# Values of gap between filled and empty levels and outward shift of the neighbours obtained for point defects in crystals that contain titanium

The following table contains the gap between filled and empty levels and outward shift of the neighbours of 6 point defects in crystals that contain titanium. These values were obtained by calculation with rVV10, run in the unnamed code.

| crystal | crystal structure | defect | gap between filled and empty levels (eV) | mean outward shift of neighbours (Å) |
|---|---|---|---|---|
| Zr3TiSe3S5 | P3m1 | Ti-on-Zr antisite (site 3 of 3), cell of 36 atoms | 0.246 | -0.094 |
| TiSnSe4 | P3m1 | Se vacancy (site 3 of 4), cell of 23 atoms | 0.000 | 0.023 |
| Ti2Sn3Se4S6 | P3m1 | Se-on-S antisite (site 4 of 6), cell of 45 atoms | 0.156 | 0.040 |
| TiSnSeS3 | P3m1 | Se-on-S antisite (site 1 of 6), cell of 36 atoms | 0.019 | 0.061 |
| ZrTiS4 | P-3m1 | Zr-on-Ti antisite, cell of 24 atoms | 0.273 | 0.092 |
| Ti2Sn3Se2S8 | P3m1 | Sn-on-Ti antisite (site 2 of 2), cell of 45 atoms | 0.000 | 0.126 |

No crystal in the table exceeded the Sn-on-Ti antisite in Ti2Sn3Se2S8 in outward shift of the neighbours (0.126 Å), and none fell below the Ti-on-Zr antisite in Zr3TiSe3S5 (-0.094 Å). The outward shift of the neighbours and the gap between filled and empty levels did not appear to be related in any clear way for these crystals.